### Films with (010) faces: mean nearest-neighbour distance and density of states near the Fermi level

For 8 films with (010) faces, the mean nearest-neighbour distance and density of states near the Fermi level are given in the following table. The values were obtained from calculations with PBEsol in GPAW 26.7.0.

```
crystal,crystal structure,film,mean nearest-neighbour distance (Å),DOS within 0.2 eV of the Fermi level (states/eV per atom)
AlGa(010),Cm,4.5 Å,2.8027,0.503
WSiGe(010),Pmmn,8.0 Å,2.5913,0.699
WMoSi4(010),Cmmm,15.6 Å,2.5615,0.317
Pt2Te3Se(010),Cm,4.0 Å,2.5202,0.669
CuIrGe2(010),Pnnm,9.8 Å,2.4518,0.550
Ti2SiGe(010),P-6m2,7.0 Å,2.4430,1.076
Ni2SiGe(010),Pmn2_1,5.3 Å,2.3206,0.641
TiAl2N3(010),Pmmn,6.1 Å,2.0098,0.166
```

From these values, no clear connection between mean nearest-neighbour distance and density of states near the Fermi level can be drawn. Clearly different values of density of states near the Fermi level are obtained for CuIrGe2(010) (0.550 states/eV per atom) and Ti2SiGe(010) (1.076 states/eV per atom), even though their mean nearest-neighbour distance is nearly the same (2.4518 Å and 2.4430 Å). The table can be split into the 4 crystals that contain germanium and the rest. The mean density of states near the Fermi level is 0.742 states/eV per atom for the first group and 0.414 states/eV per atom for the second.